This table collects calculated maximum shift of a host atom, maximum gap near the Fermi level and maximum atomic spin moment for 9 bromine vacancies, obtained with PBE in VASP 6.6.1.

\begin{tabular}{lrrrrr}
\hline
crystal & crystal structure & defect & max. shift of a host atom (Å) & max. gap near the Fermi level (eV) & max. spin moment of an atom (μB) \\
\hline
K5Br2Cl3 & C2/m & Br vacancy, cell of 29 atoms & 0.0 & 3.71 & 0.010 \\
K3BrCl2 & P-3m1 & Br vacancy, cell of 35 atoms & 0.1 & 3.70 & 0.009 \\
BeBr2 & P3\_121 & Br vacancy, cell of 26 atoms & 1.6 & 3.68 & 0.269 \\
RbBr & rock salt & Br vacancy, cell of 31 atoms & 0.0 & 3.58 & 0.009 \\
CaBr2 & – & Br vacancy, sheet, cell of 35 atoms & 0.1 & 3.54 & 0.052 \\
Na4BrCl3 & Immm & Br vacancy, −0.75\% biaxial strain in the (100) plane, cell of 31 atoms & 0.1 & 3.46 & 0.014 \\
CsLiBr2 & P4/nmm & Br vacancy (6-fold site), cell of 31 atoms & 0.0 & 3.25 & 0.016 \\
KNaBr2F8 & I422 & Br vacancy, cell of 23 atoms & 1.9 & 1.57 & 0.399 \\
Rb2PtBr6 & Fm-3m & Br vacancy, cell of 35 atoms & 0.2 & 0.45 & 0.447 \\
\hline
\end{tabular}

- Of all entries, the Br vacancy in K5Br2Cl3 has the largest maximum gap near the Fermi level, 3.71 eV, and the Br vacancy in Rb2PtBr6 the smallest, 0.45 eV.
- As a tendency, maximum atomic spin moment and maximum gap near the Fermi level move in opposite directions across these crystals.
- The Br vacancy in BeBr2 has a larger maximum atomic spin moment than the Br vacancy in Na4BrCl3 (0.269 μB against 0.014 μB), yet its maximum gap near the Fermi level is larger: 3.68 eV against 3.46 eV.